Calculated band gaps of crystals of three elements

This table holds calculated band gaps for 10 crystals of three elements, obtained with WC in SIESTA 5.4.2. Before these calculations, the crystal structures were relaxed with r2SCAN. The mean atomic mass followed directly from the chemical formula. The band gaps from WC are, as usual for this method, smaller than measured ones.

```
crystal                    band gap (eV)  mean atomic mass (u)
TiSn3Te8 (R-3m)                    0.000                   119
Cu2AgPt (Pmm2)                     0.000                   108
TaNbSi2 (R-3m)                     0.000                    83
CsHgF3 (cubic perovskite)          1.001                    78
LaLuO3 (P3m1)                      3.978                    72
TiMo2N (P4/nmm)                    0.000                    63
InSiP (R3m)                        0.771                    58
ScTaO4 (P2/c)                      4.031                    48
YScO3 (Imma)                       3.495                    36
YScO3 (R-3c)                       3.721                    36
```

Crystals with a larger band gap mostly had a lower mean atomic mass. One exception was CsHgF3: its band gap was larger than that of TiMo2N (1.001 eV against 0.000 eV), yet its mean atomic mass was higher (78 u against 63 u). The mean band gap was 3.806 eV for the 4 crystals that contain oxygen, against 0.295 eV for the rest.